Table of volume per atom, formation energy and density, crystals that contain hydrogen

For 13 crystals that contain hydrogen, the volume per atom, formation energy and density were calculated in the unnamed plane-wave code with r2SCAN+rVV10. The results are tabulated here. The mean atomic mass is not a calculated result. It follows from the formula.

```
crystal       structure  volume per atom (Å³)  formation energy (eV/atom)  mean atomic mass (u)  density (g/cm³)
PbHCl2           P2_1/c                  25.7                     -0.6959                    70              4.5
SnPbH4           P4/nmm                  13.2                      0.4059                    55              6.9
CoPbH3             Cmcm                  11.1                      0.2794                    54              8.0
InHO2            Pmn2_1                   9.9                     -1.6286                    37              6.2
H2SeC6S2I2          P-1                  17.5                      0.2182                    36              3.4
H2SeC6S2Br2         P-1                  16.1                      0.1608                    29              3.0
H2SeC6S2Cl2         P-1                  15.6                      0.1034                    22              2.4
Te3H8C16     P2_12_12_1                  13.4                      0.1899                    22              2.7
HCCl2            P2_1/c                  16.9                     -0.3498                    21              2.1
PTeH2C8F3           P-1                  13.2                     -0.2572                    21              2.6
TeH5C5N3            P-1                  12.0                      0.0711                    17              2.3
H8Se3C16     P2_12_12_1                  11.6                      0.1139                    16              2.3
CaH2           fluorite                  13.1                     -0.6622                    14              1.8
```

Where the mean atomic mass is higher, the density is usually higher too. One case against the trend: for PbHCl2 the mean atomic mass is 70 u and the density is 4.5 g/cm³, for CoPbH3 the mean atomic mass is 54 u and the density is 8.0 g/cm³. The higher mean atomic mass here comes with the lower density. The heavier atoms of PbHCl2 are outweighed by the room they take up, 25.7 Å³ per atom against 11.1 Å³ for CoPbH3. That is why PbHCl2 is less dense. For CoPbH3 the density is 8.0 g/cm³, the highest density listed. For CaH2 it is 1.8 g/cm³, the lowest density listed. Along H2SeC6S2Cl2 2.4 g/cm³, H2SeC6S2Br2 3.0 g/cm³, H2SeC6S2I2 3.4 g/cm³, one element moves down its group and the density grows each time.